A table of gap between filled and empty levels, maximum shift of a host atom and outward shift of the neighbours for oxygen vacancies in crystals that contain oxygen

The table below lists the gap between filled and empty levels, maximum shift of a host atom and outward shift of the neighbours of 8 oxygen vacancies in crystals that contain oxygen, all calculated with PBE in the unnamed plane-wave code.

| crystal | crystal structure | defect | gap between filled and empty levels (eV) | max. shift of a host atom (Å) | mean outward shift of neighbours (Å) |
|---|---|---|---|---|---|
| TaNb2BiO10 | Amm2 | O vacancy (site 3 of 6), cell of 27 atoms | 1.6 | 2.60 | 0.03 |
| Si3GeSn4O16 | Imm2 | O vacancy (site 6 of 8), cell of 23 atoms | 1.4 | 0.67 | 0.02 |
| SnSiO4 | P-42_1m | O vacancy (next to 2 Si and 1 Sn), cell of 23 atoms | 1.7 | 0.60 | −0.02 |
| HfGeO4 | Cmmm | O vacancy (next to 1 Ge and 2 Hf), cell of 23 atoms | 1.8 | 0.54 | −0.11 |
| Sc2P3H3O9 | P6_3/m | O vacancy (2-fold site), cell of 33 atoms | 3.0 | 0.49 | −0.40 |
| KBrO3 | R3m | O vacancy, cell of 44 atoms | 2.5 | 0.31 | −0.21 |
| HfSiO4 | I4_1/amd | O vacancy, cell of 35 atoms | 3.1 | 0.23 | −0.22 |
| TaNbAl2Pb4O12 | I4/mmm | O vacancy (next to 1 Al and 1 Nb), cell of 39 atoms | 0.0 | 0.19 | 0.18 |

Crystals with a larger outward shift of the neighbours tend to have a smaller gap between filled and empty levels, though there are exceptions. Exceptions exist. Take the O vacancy in TaNb2BiO10: its outward shift of the neighbours, 0.03 Å, is larger than that of the O vacancy in Si3GeSn4O16, 0.02 Å. Yet its gap between filled and empty levels, 1.6 eV, is larger than that of the O vacancy in Si3GeSn4O16, 1.4 eV. For outward shift of the neighbours, the extremes are the O vacancy in TaNbAl2Pb4O12 (0.18 Å), with the largest value, and the O vacancy in Sc2P3H3O9 (−0.40 Å), with the smallest value.